Crystals of space group Pm that contain sulfur: band gaps

This table collects calculated band gaps for 9 crystals of space group Pm that contain sulfur. The calculations were carried out in SIESTA with PBEsol. Prior to the calculations reported here, each structure was relaxed with PBE. It should be said that the mean atomic mass is taken from the formula and is not an output of the calculations.

```
crystal     mean atomic mass (u)  band gap (eV)
Zn8TeSe3S4                 63.49           0.76
ZnCd5Se5S                  87.86           0.54
Zr2AsP3S12                 40.83           1.19
Cd8TeSe3S4                 87.00           0.17
ZrAsPS6                    43.28           1.10
ZnHg5Se5S                 124.60           0.00
CdHg5S6                   108.98           0.00
TaNbS5                     62.02           0.00
Zr2As3PS12                 45.72           0.85
```

- Taking the 3 crystals that contain zirconium on their own gives a mean band gap of 1.05 eV, while the rest of the table averages 0.24 eV.
- In most cases a larger band gap goes with a lower mean atomic mass.
- ZnCd5Se5S goes against this. Its band gap is larger than that of TaNbS5 (0.54 eV against 0.00 eV), yet its mean atomic mass is higher (87.86 u against 62.02 u).